### Computed distance to the site's neighbours, density of states near the Fermi level and change in volume per atom of selected point defects in crystals that contain tantalum

The table below gives the distance to the site's neighbours, density of states near the Fermi level and change in volume per atom of 13 point defects in crystals that contain tantalum. All values were calculated with r2SCAN in GPAW.

```
crystal   crystal structure                      defect  mean distance to neighbours (Å)  DOS within 0.4 eV of the Fermi level (states/eV per atom)  change in volume (%)
Ta                      bcc                    6.25% Hf                            2.922                                                      1.276                  1.28
Ta2NbIr             Heusler                      25% Pd                            2.815                                                      0.599                  0.54
Ti3TaSi4               Pmmm                    16.7% Zr                            2.878                                                      0.526                  2.81
Ta3Al5               P4/mmm                      10% Si                            2.825                                                      0.424                 -0.86
Ta4CN2               I4/mmm                       25% O                            2.272                                                      0.362                  0.45
TaB2                 P6/mmm  Pb-doped, cell of 24 atoms                            2.584                                                      0.355                  5.83
TaNbC2               P4/mmm  Hf-doped, cell of 32 atoms                            2.255                                                      0.327                  0.66
TaNb5N6                 R32                      20% Bi                            2.462                                                      0.299                  7.14
Ta3AlC2            P6_3/mmc                     16.7% W                            2.182                                                      0.295                 -0.88
TaNbSi4                  P2                    8.33% Al                            2.864                                                      0.276                  1.01
TaNbSe8                P422                     12.5% S                            2.516                                                      0.250                 -2.16
BaTaO3     cubic perovskite                      25% Nb                            2.079                                                      0.247                  0.17
TaNbN2                  P-6                     16.7% W                            1.992                                                      0.176                 -0.39
```

On the whole, a larger distance to the site's neighbours goes together with a higher density of states near the Fermi level in this table. Compare TaNbSi4 with 8.33% Al with Ta4CN2 with 25% O. The distance to the site's neighbours of TaNbSi4 with 8.33% Al is larger (2.864 Å against 2.272 Å), while its density of states near the Fermi level is lower (0.276 states/eV per atom against 0.362 states/eV per atom), contrary to the tendency. The largest distance to the site's neighbours in the table belongs to Ta with 6.25% Hf, at 2.922 Å. The smallest belongs to TaNbN2 with 16.7% W, at 1.992 Å.